Point defects in crystals that contain silver and their calculated defect formation energy and maximum gap near the Fermi level

The defect formation energy and maximum gap near the Fermi level of the 16 point defects in crystals that contain silver in the following table are calculated values, obtained with PBE as implemented in Quantum ESPRESSO 7.5.

```json
[
  {"crystal": "KAgGeF6", "crystal structure": "F-43m", "defect": "Ge vacancy, cell of 35 atoms", "defect formation energy (eV)": 9.31, "max. gap near the Fermi level (eV)": 3.2},
  {"crystal": "NaAgCl2", "crystal structure": "P2/m", "defect": "Ag vacancy (site 2 of 2), cell of 23 atoms", "defect formation energy (eV)": 0.79, "max. gap near the Fermi level (eV)": 2.5},
  {"crystal": "LiTaNbAgO6", "crystal structure": "C2", "defect": "Li interstitial, cell of 31 atoms", "defect formation energy (eV)": -0.64, "max. gap near the Fermi level (eV)": 2.3},
  {"crystal": "TaAgO3", "crystal structure": "R-3c", "defect": "H interstitial, cell of 31 atoms", "defect formation energy (eV)": 0.91, "max. gap near the Fermi level (eV)": 2.1},
  {"crystal": "AgNO3", "crystal structure": "R3c", "defect": "Ag vacancy, cell of 39 atoms", "defect formation energy (eV)": 0.44, "max. gap near the Fermi level (eV)": 1.9},
  {"crystal": "LaAgO2", "crystal structure": "R-3m", "defect": "Ag-on-La antisite, cell of 28 atoms", "defect formation energy (eV)": 9.56, "max. gap near the Fermi level (eV)": 1.7},
  {"crystal": "La3AgGeS7", "crystal structure": "P6_3", "defect": "Ag-on-S antisite (site 2 of 3), cell of 24 atoms", "defect formation energy (eV)": 3.78, "max. gap near the Fermi level (eV)": 1.4},
  {"crystal": "Cs2AgSbCl6", "crystal structure": "Fm-3m", "defect": "Cs interstitial, cell of 31 atoms", "defect formation energy (eV)": 0.14, "max. gap near the Fermi level (eV)": 1.3},
  {"crystal": "Al5AgS8", "crystal structure": "F-43m", "defect": "S vacancy (next to 4 Al), cell of 27 atoms", "defect formation energy (eV)": 3.44, "max. gap near the Fermi level (eV)": 1.2},
  {"crystal": "AgBr", "crystal structure": "rock salt", "defect": "Ag vacancy, cell of 31 atoms", "defect formation energy (eV)": 0.28, "max. gap near the Fermi level (eV)": 0.8},
  {"crystal": "GaInAg2S4", "crystal structure": "I-4", "defect": "Ag vacancy (site 2 of 2), cell of 31 atoms", "defect formation energy (eV)": 1.08, "max. gap near the Fermi level (eV)": 0.8},
  {"crystal": "LiAg3O2", "crystal structure": "Ibam", "defect": "Li-on-Ag antisite (8-fold site), cell of 24 atoms", "defect formation energy (eV)": -2.21, "max. gap near the Fermi level (eV)": 0.8},
  {"crystal": "FeAgMo2O8", "crystal structure": "P2", "defect": "O vacancy (site 1 of 4), cell of 23 atoms", "defect formation energy (eV)": 2.78, "max. gap near the Fermi level (eV)": 0.7},
  {"crystal": "GaAgSbCl", "crystal structure": "R3m", "defect": "Ag vacancy, cell of 27 atoms", "defect formation energy (eV)": 0.04, "max. gap near the Fermi level (eV)": 0.5},
  {"crystal": "BaAg2Se2", "crystal structure": "I4/mmm", "defect": "H interstitial, cell of 26 atoms", "defect formation energy (eV)": 1.40, "max. gap near the Fermi level (eV)": 0.5},
  {"crystal": "Li3Be4AgP4", "crystal structure": "I4mm", "defect": "P vacancy (site 1 of 3), cell of 23 atoms", "defect formation energy (eV)": 2.18, "max. gap near the Fermi level (eV)": 0.4}
]
```

Of all the crystals in the table, the Ge vacancy in KAgGeF6 shows the largest maximum gap near the Fermi level (3.2 eV) and the P vacancy in Li3Be4AgP4 the smallest (0.4 eV). No evident connection between the maximum gap near the Fermi level and the defect formation energy emerges from these data.